**Data set: density of states near the Fermi level and defect formation energy of point defects in crystals that contain boron**

The table below gives calculated density of states near the Fermi level and defect formation energy for 12 point defects in crystals that contain boron, obtained with r2SCAN as implemented in VASP 6.6.1.

| crystal | crystal structure | defect | DOS within 0.4 eV of the Fermi level (states/eV per atom) | defect formation energy (eV) |
|---|---|---|---|---|
| TiNbB4 | P6/mmm | Nb vacancy, cell of 53 atoms | 0.20 | 2.2 |
| MgAlB4 | Immm | B vacancy, cell of 23 atoms | 0.14 | 2.6 |
| AlBSb2 | R3m | Al-on-B antisite, cell of 28 atoms | 0.03 | -1.8 |
| TiB | Pnma | Ti vacancy, cell of 31 atoms | 0.54 | 5.2 |
| CdSnB4 | Pmmm | Sn-on-Cd antisite, cell of 24 atoms | 0.26 | 0.5 |
| AlMoB | Cmcm | Al-on-B antisite, cell of 30 atoms | 0.20 | 2.7 |
| MgSi2B2 | Pnnm | Si vacancy, cell of 29 atoms | 0.28 | 3.9 |
| LaCo2B2 | I4/mmm | O interstitial, cell of 26 atoms | 0.36 | -4.1 |
| ThRu2B2 | Fddd | B interstitial, cell of 31 atoms | 0.37 | 1.6 |
| Re7B3 | P6_3mc | Re vacancy (site 3 of 3), cell of 39 atoms | 0.50 | 2.0 |
| GaB6As | C2 | B vacancy (site 12 of 12), cell of 31 atoms | 0.09 | 3.0 |
| Sc2BC2 | I4/mmm | He interstitial, cell of 26 atoms | 0.31 | 2.0 |

- Within this table, density of states near the Fermi level and defect formation energy show no clear relationship.
- Splitting the table, the 3 crystals that contain aluminium average 0.12 states/eV per atom in density of states near the Fermi level, and the remainder 0.32 states/eV per atom.
- At 0.54 states/eV per atom, the density of states near the Fermi level of the Ti vacancy in TiB is the highest in the table, whereas that of the Al-on-B antisite in AlBSb2, at 0.03 states/eV per atom, is the lowest.

Defect energies are given for neutral defects, with atoms exchanged with the pure elements.